This table gives calculated values of the work function and density of states near the Fermi level for 8 films with (001) faces. All calculations were carried out with LDA in PySCF. Before these calculations, all structures were relaxed using PBE.

```
crystal           crystal structure                     film  work function (eV)  DOS within 0.2 eV of the Fermi level (states/eV per atom)
Rh2Ir(001)                        –  12 Å, Ir at the surface                2.99                                                        1.4
TaC(001)                          –  13 Å, Ta at the surface                4.14                                                        0.3
AuSn4(001)                     Ccce                    6.7 Å                4.39                                                        0.5
LuBi(001)                 rock salt                   12.5 Å                4.42                                                        0.1
AgAuPd(001)                       –  12 Å, Ag at the surface                4.82                                                        0.4
Ga3In3Bi4P2(001)                  –   15 Å, P at the surface                5.43                                                        0.4
Rh(001)                           –  12 Å, Rh at the surface                5.49                                                        1.5
Au2Pd(001)                        –  12 Å, Au at the surface                5.68                                                        0.4
```

For this set of crystals, the density of states near the Fermi level neither rises nor falls consistently with the work function. Compare Ga3In3Bi4P2(001) and Rh(001). Their work functions are close, 5.43 eV and 5.49 eV, yet their densities of states near the Fermi level are not: 0.4 states/eV per atom for Ga3In3Bi4P2(001) against 1.5 states/eV per atom for Rh(001). Of the crystals in the table, Rh(001) has the highest density of states near the Fermi level (1.5 states/eV per atom) and LuBi(001) the lowest density of states near the Fermi level (0.1 states/eV per atom).